Films with (110) faces: minimum direct gap and electron affinity

Calculated minimum direct gap and electron affinity of 8 films with (110) faces (LDA, VASP 6.6.1).

| crystal | crystal structure | film | minimum direct gap (eV) | electron affinity (eV) |
|---|---|---|---|---|
| AlP(110) | zinc blende | 5.8 Å | 0.504 | 5.395 |
| Mg3Cd2O5(110) | – | 8 Å, Cd at the surface | 0.939 | 4.761 |
| CsSc3Au2Te6(110) | C2/m | 12.0 Å | 0.544 | 4.450 |
| GaPO4(110) | C222_1 | 4.8 Å | 4.432 | 4.246 |
| GaSb(110) | – | 9 Å, Sb at the surface | 0.973 | 4.245 |
| ZnSe(110) | zinc blende | 7.9 Å | 1.872 | 3.968 |
| Ge(110) | Ia-3 | 4.9 Å, H-capped | 1.501 | 3.579 |
| CaTe(110) | rock salt | 4.5 Å | 2.228 | 2.797 |

At 4.432 eV, the minimum direct gap of GaPO4(110) is the largest minimum direct gap in the table. At 0.504 eV, that of AlP(110) is the smallest minimum direct gap. On the whole, the electron affinity is smaller where the minimum direct gap is larger. GaPO4(110) is an exception: its minimum direct gap is larger than that of Ge(110) (4.432 eV against 1.501 eV), yet its electron affinity is larger (4.246 eV against 3.579 eV).